### Table of maximum gap near the Fermi level and maximum atomic spin moment, point defects in crystals that contain tantalum

This memo covers 12 point defects in crystals that contain tantalum. For each, maximum gap near the Fermi level and maximum atomic spin moment were calculated with PBE, using Quantum ESPRESSO 7.5.

```json
[
  {"crystal": "Ta2VO6", "crystal structure": "P4_2/mnm", "defect": "V-on-Ta antisite, cell of 36 atoms", "max. gap near the Fermi level (eV)": 0.271, "max. spin moment of an atom (μB)": 1.744},
  {"crystal": "Ba2TaAlO6", "crystal structure": "P4/mmm", "defect": "Pb-doped, cell of 40 atoms", "max. gap near the Fermi level (eV)": 0.484, "max. spin moment of an atom (μB)": 0.128},
  {"crystal": "Ta3NbO10", "crystal structure": "Pm", "defect": "5% N", "max. gap near the Fermi level (eV)": 1.042, "max. spin moment of an atom (μB)": 0.523},
  {"crystal": "TaAlPb2O6", "crystal structure": "P4/mmm", "defect": "O vacancy (next to 2 Ta), cell of 29 atoms", "max. gap near the Fermi level (eV)": 1.047, "max. spin moment of an atom (μB)": 0.003},
  {"crystal": "Ta2O5", "crystal structure": "Cmmm", "defect": "N-doped, +1.5% biaxial strain in the (001) plane, cell of 28 atoms", "max. gap near the Fermi level (eV)": 1.153, "max. spin moment of an atom (μB)": 0.541},
  {"crystal": "K2TaNbO6", "crystal structure": "Fm-3m", "defect": "O interstitial, cell of 31 atoms", "max. gap near the Fermi level (eV)": 1.163, "max. spin moment of an atom (μB)": 1.291},
  {"crystal": "TaNbO5", "crystal structure": "C2/m", "defect": "Nb vacancy, cell of 27 atoms", "max. gap near the Fermi level (eV)": 1.204, "max. spin moment of an atom (μB)": 0.281},
  {"crystal": "KTaO3", "crystal structure": "cubic perovskite", "defect": "Ta vacancy, cell of 39 atoms", "max. gap near the Fermi level (eV)": 1.753, "max. spin moment of an atom (μB)": 0.503},
  {"crystal": "LaYTa2O8", "crystal structure": "P2", "defect": "N-doped, cell of 24 atoms", "max. gap near the Fermi level (eV)": 2.390, "max. spin moment of an atom (μB)": 0.566},
  {"crystal": "Sr2Ta2O7", "crystal structure": "Fd-3m", "defect": "Sr vacancy, cell of 43 atoms", "max. gap near the Fermi level (eV)": 2.484, "max. spin moment of an atom (μB)": 0.579},
  {"crystal": "Li5TaO5", "crystal structure": "C2/m", "defect": "10% F", "max. gap near the Fermi level (eV)": 3.929, "max. spin moment of an atom (μB)": 0.186},
  {"crystal": "LaLuTa2O8", "crystal structure": "C2", "defect": "Hf-doped, cell of 24 atoms", "max. gap near the Fermi level (eV)": 4.007, "max. spin moment of an atom (μB)": 0.182}
]
```

The maximum atomic spin moment of the V-on-Ta antisite in Ta2VO6 is the largest in the set (1.744 μB). The maximum atomic spin moment of the O vacancy in TaAlPb2O6 is the smallest (0.003 μB). In this table the maximum atomic spin moment and the maximum gap near the Fermi level show no clear relation.